# Results for copper vacancies in crystals that contain oxygen: maximum shift of a host atom, defect formation energy and outward shift of the neighbours

Below are 7 copper vacancies in crystals that contain oxygen with their maximum shift of a host atom, defect formation energy and outward shift of the neighbours. All values were calculated with PET-OMat-S in UPET 0.3.1.

```json
[
  {"crystal": "CuAgPO4", "crystal structure": "P2_1/c", "defect": "Cu vacancy, cell of 27 atoms", "max. shift of a host atom (Å)": 0.7, "defect formation energy (eV)": 1.725, "mean outward shift of neighbours (Å)": 0.3},
  {"crystal": "AlInCu2O4", "crystal structure": "Pnnm", "defect": "Cu vacancy, cell of 31 atoms", "max. shift of a host atom (Å)": 0.1, "defect formation energy (eV)": 0.847, "mean outward shift of neighbours (Å)": 0.1},
  {"crystal": "GaCuO2", "crystal structure": "P6_3/mmc", "defect": "Cu vacancy, cell of 31 atoms", "max. shift of a host atom (Å)": 0.1, "defect formation energy (eV)": 0.790, "mean outward shift of neighbours (Å)": 0.1},
  {"crystal": "Cu5Ag3O4", "crystal structure": "P2/m", "defect": "Cu vacancy (8-fold site), cell of 23 atoms", "max. shift of a host atom (Å)": 0.1, "defect formation energy (eV)": 0.639, "mean outward shift of neighbours (Å)": 0.0},
  {"crystal": "Ba2CuSeO2", "crystal structure": "P4/mmm", "defect": "Cu vacancy, cell of 23 atoms", "max. shift of a host atom (Å)": 0.2, "defect formation energy (eV)": 0.610, "mean outward shift of neighbours (Å)": 0.2},
  {"crystal": "Cu7AgO4", "crystal structure": "R-3m", "defect": "Cu vacancy (site 3 of 3), cell of 23 atoms", "max. shift of a host atom (Å)": 0.2, "defect formation energy (eV)": 0.496, "mean outward shift of neighbours (Å)": -0.1},
  {"crystal": "Cu2O", "crystal structure": "Pn-3m", "defect": "Cu vacancy, cell of 23 atoms", "max. shift of a host atom (Å)": 0.2, "defect formation energy (eV)": 0.348, "mean outward shift of neighbours (Å)": -0.2}
]
```

Broadly, the larger the outward shift of the neighbours, the higher the defect formation energy, though the rule is not strict. The trend breaks down for the Cu vacancy in Ba2CuSeO2 and the Cu vacancy in AlInCu2O4. Although the Cu vacancy in Ba2CuSeO2 has the larger outward shift of the neighbours of the two (0.2 Å and 0.1 Å), its defect formation energy is lower than that of the Cu vacancy in AlInCu2O4 (0.610 eV and 0.847 eV). The Cu vacancy in CuAgPO4 has the largest outward shift of the neighbours in the table, at 0.3 Å, and the Cu vacancy in Cu2O the smallest, at -0.2 Å. All defects here are neutral, with energies given for exchange of atoms with the pure elements.